Density of states near the Fermi level and defect formation energy across point defects in crystals that contain rubidium

Here are 6 point defects in crystals that contain rubidium with their density of states near the Fermi level and defect formation energy. The values come from PBEsol calculations run in VASP.

```
crystal	crystal structure	defect	DOS within 0.4 eV of the Fermi level (states/eV per atom)	defect formation energy (eV)
Rb2K3Ba3	Pmma	Ba-on-K antisite (next to 3 Ba, 7 K and 4 Rb), cell of 32 atoms	1.2	0.273
Rb	bcc	Rb vacancy, cell of 31 atoms	0.9	0.282
Cs2Rb	Fmmm	Cs vacancy, cell of 26 atoms	1.1	0.320
RbCd4As3	R-3m	Cd-on-As antisite (8-fold site), cell of 32 atoms	0.1	0.777
RbTiPBr2	P-6m2	Ti-on-P antisite, cell of 35 atoms	0.4	2.693
Rb2AgPdF6	I4/mmm	F vacancy, cell of 29 atoms	0.2	2.750
```

- The density of states near the Fermi level ranges from 0.1 states/eV per atom for the Cd-on-As antisite in RbCd4As3 up to 1.2 states/eV per atom for the Ba-on-K antisite in Rb2K3Ba3.
- Going up in density of states near the Fermi level, the defect formation energy mostly goes down: a higher density of states near the Fermi level tends to come with a lower defect formation energy.
- It doesn't hold for the Cs vacancy in Cs2Rb and the Rb vacancy in Rb. With 1.1 states/eV per atom against 0.9 states/eV per atom, the Cs vacancy in Cs2Rb has the higher density of states near the Fermi level of the two, yet its defect formation energy (0.320 eV) is higher than that of the Rb vacancy in Rb (0.282 eV).

Defect energies are for neutral defects, with atoms exchanged with the pure elements.